Set: 9 crystals of space group P-3m1. Quantities: minimum direct gaps. Source: G0W0@PBE calculations in VASP. The crystal structures were relaxed beforehand with r2SCAN+D3(BJ). The column of mean atomic mass needs no calculation. The formula fixes it.

```
crystal,minimum direct gap (eV),mean atomic mass (u)
ZrTiS4,1.49,44.56
ZrSnS4,2.36,56.36
HfTiS4,1.57,59.10
GeSn3Se4S4,1.22,72.74
Sn3Se4S2,1.54,81.79
In2SeS,1.33,85.17
HfSnSe2S2,1.73,86.54
CuI,2.63,95.22
MoTeSe,1.53,100.84
```

Top of the range in minimum direct gap: CuI, 2.63 eV. Bottom: GeSn3Se4S4, 1.22 eV. No clear trend links the mean atomic mass to the minimum direct gap here. Split the table by whether the crystals contain selenium. The 5 that do have a mean minimum direct gap of 1.47 eV. The others have 2.01 eV.